# Point defects in crystals that contain gallium: outward shift of the neighbours, maximum shift of a host atom and defect formation energy from calculation

The table below lists the outward shift of the neighbours, maximum shift of a host atom and defect formation energy of 9 point defects in crystals that contain gallium, all calculated with PET-OMat-S in UPET 0.3.1.

| crystal | crystal structure | defect | mean outward shift of neighbours (Å) | max. shift of a host atom (Å) | defect formation energy (eV) |
|---|---|---|---|---|---|
| GaIn4P5 | R3m | In-on-P antisite (site 1 of 5), cell of 30 atoms | 0.20 | 0.265 | 2.6 |
| AlGa2SbAs2 | Cm | As-on-Al antisite (site 1 of 2), cell of 36 atoms | 0.12 | 0.163 | 1.8 |
| AlGaIn2O6 | R3 | Ga-on-Al antisite, cell of 40 atoms | 0.06 | 0.072 | 2.9 |
| GaAlP2 | Pmn2_1 | Al vacancy, cell of 31 atoms | -0.08 | 0.086 | 5.0 |
| Ga3InN4 | P6_3mc | Ga-on-In antisite, cell of 48 atoms | -0.15 | 0.154 | -1.1 |
| Ga4Sb3As | R3m | Ga vacancy (site 3 of 4), cell of 31 atoms | -0.26 | 0.380 | 1.8 |
| Ga3Sb2As | I-4m2 | As vacancy, cell of 29 atoms | -0.35 | 0.517 | 2.9 |
| GaInSb2 | P3m1 | In vacancy, cell of 35 atoms | -0.42 | 0.478 | 1.8 |
| ZnGa2Te4 | I-4 | Ga vacancy (site 2 of 2), cell of 34 atoms | -0.48 | 0.876 | 2.1 |

The Ga-on-Al antisite in AlGaIn2O6 has the smallest maximum shift of a host atom in the set, 0.072 Å, while that of the Ga vacancy in ZnGa2Te4 is the largest, at 0.876 Å. Crystals with a larger maximum shift of a host atom tend to have a smaller outward shift of the neighbours.

The In-on-P antisite in GaIn4P5 and the Al vacancy in GaAlP2 do not fit the pattern. The maximum shift of a host atom of the In-on-P antisite in GaIn4P5, 0.265 Å, is larger than that of the Al vacancy in GaAlP2, 0.086 Å, but its outward shift of the neighbours is larger: 0.20 Å versus -0.08 Å. A mean maximum shift of a host atom of 0.107 Å for the 3 crystals that contain aluminium stands against 0.445 Å for all the others. These are neutral defects. Their energies are calculated for atoms exchanged with the pure elements.